### Table of effective hole mass and band gap for crystals that contain scandium

The table lists the effective hole mass and band gap of 7 crystals that contain scandium, calculated with LDA in SIESTA. The crystal structures had previously been relaxed with rev-vdW-DF2.

| crystal | structure | hole mass (mₑ) | band gap (eV) |
|---|---|---|---|
| ScGe2SbS5 | P3m1 | 1.29 | 0.762 |
| Sc2GeSb2Te7 | P3m1 | 0.28 | 0.450 |
| ScB7N8 | Cmm2 | 2.01 | 1.541 |
| ScSbO3 | P4mm | 0.56 | 0.495 |
| ScGe2SbTe5 | P3m1 | 0.12 | 0.398 |
| ScGe2SbSe5 | P3m1 | 0.73 | 0.650 |
| ScB5N6 | Cm | 1.95 | 2.932 |

Where the band gap is larger, the effective hole mass is mostly larger too. The tendency does not hold for ScB5N6 and ScB7N8. Although ScB5N6 has the larger band gap of the two (2.932 eV, 1.541 eV), its effective hole mass of 1.95 mₑ is smaller than the 2.01 mₑ of ScB7N8. In the series ScGe2SbS5 0.762 eV, ScGe2SbSe5 0.650 eV, ScGe2SbTe5 0.398 eV, only one element changes, going down a group, and the band gap falls at each step. Averaged over the 4 crystals that contain germanium, the band gap is 0.565 eV, against 1.656 eV for the rest.